**Data on surface energy, band gap and electron affinity for films with (100) faces that contain oxygen**

Values of surface energy, band gap and electron affinity are given for 9 films with (100) faces that contain oxygen. All were calculated with PBEsol in VASP.

```json
[
  {"crystal": "CsAuO(100)", "crystal structure": "Cmcm", "film": "8.7 Å", "surface energy (J/m²)": 0.2, "band gap (eV)": 1.1, "electron affinity (eV)": 1.860},
  {"crystal": "TiWO5(100)", "crystal structure": "Pmn2_1", "film": "9.4 Å", "surface energy (J/m²)": 0.8, "band gap (eV)": 1.0, "electron affinity (eV)": 5.550},
  {"crystal": "TiSiO4(100)", "crystal structure": "Cmmm", "film": "6.2 Å", "surface energy (J/m²)": 0.6, "band gap (eV)": 3.2, "electron affinity (eV)": 4.636},
  {"crystal": "K2HgO2(100)", "crystal structure": "I4/mmm", "film": "5.8 Å", "surface energy (J/m²)": 0.5, "band gap (eV)": 0.6, "electron affinity (eV)": 2.517},
  {"crystal": "MgSiO3(100)", "crystal structure": "C2/m", "film": "6.2 Å", "surface energy (J/m²)": 0.2, "band gap (eV)": 4.9, "electron affinity (eV)": 2.867},
  {"crystal": "HfTiO4(100)", "crystal structure": "C2/m", "film": "10.0 Å", "surface energy (J/m²)": 1.3, "band gap (eV)": 2.0, "electron affinity (eV)": 4.060},
  {"crystal": "PbO2(100)", "crystal structure": "rutile", "film": "5.0 Å", "surface energy (J/m²)": 0.8, "band gap (eV)": 0.9, "electron affinity (eV)": 6.892},
  {"crystal": "LaAgSO(100)", "crystal structure": "P4/nmm", "film": "4.0 Å", "surface energy (J/m²)": 0.8, "band gap (eV)": 1.4, "electron affinity (eV)": 3.414},
  {"crystal": "HfSnO4(100)", "crystal structure": "Cmmm", "film": "13.5 Å", "surface energy (J/m²)": 1.0, "band gap (eV)": 1.4, "electron affinity (eV)": 6.072}
]
```

The table shows a tendency for the electron affinity to be larger in crystals whose surface energy is higher. The tendency does not hold in every case. Compare HfTiO4(100) and PbO2(100): the former has the higher surface energy (1.3 J/m² against 0.8 J/m²), but its electron affinity is smaller (4.060 eV against 6.892 eV). For the 3 entries that contain titanium, the mean surface energy is 0.9 J/m², compared with 0.6 J/m² for all other entries.